Listed here are 12 crystals that contain manganese with their net spin moments per atom, calculated at the r2SCAN level using VASP 6.6.1. All structures had first been relaxed using PBE+U. The mean atomic mass follows directly from the formula and does not depend on the calculations.

\begin{tabular}{lrr}
\hline
crystal & mean atomic mass (u) & net moment per atom (μB) \\
\hline
VMnBi2O6 (C2/c) & 62.0 & 0.600 \\
Li2MnF6 (P-3m1) & 20.3 & 0.333 \\
CsCaMnO3 (Cmce) & 46.0 & 0.667 \\
Li2MnCu2O4 (Cmcm) & 28.9 & 0.554 \\
Sr2CaMn3O9 (Fmm2) & 34.9 & 0.603 \\
La4MnO7 (P6\_3mc) & 60.2 & 0.000 \\
Li6Mn2CoO6 (C2/c) & 20.4 & 0.000 \\
La2MnNiO6 (P2\_1/c) & 48.7 & 0.500 \\
CsK2MnF5 (P4/mbm) & 40.1 & 0.555 \\
Sr3Mn2O6 (R-3c) & 42.6 & 0.182 \\
LiMnRhO4 (Imma) & 32.7 & 0.428 \\
LiMnF4 (Pbcn) & 23.0 & 0.667 \\
\hline
\end{tabular}

I find no clear connection between the mean atomic mass and the net spin moment per atom of these crystals. The mean atomic mass does not separate Li2MnF6 and Li6Mn2CoO6 (20.3 u against 20.4 u), but the net spin moment per atom does, at 0.333 μB and 0.000 μB.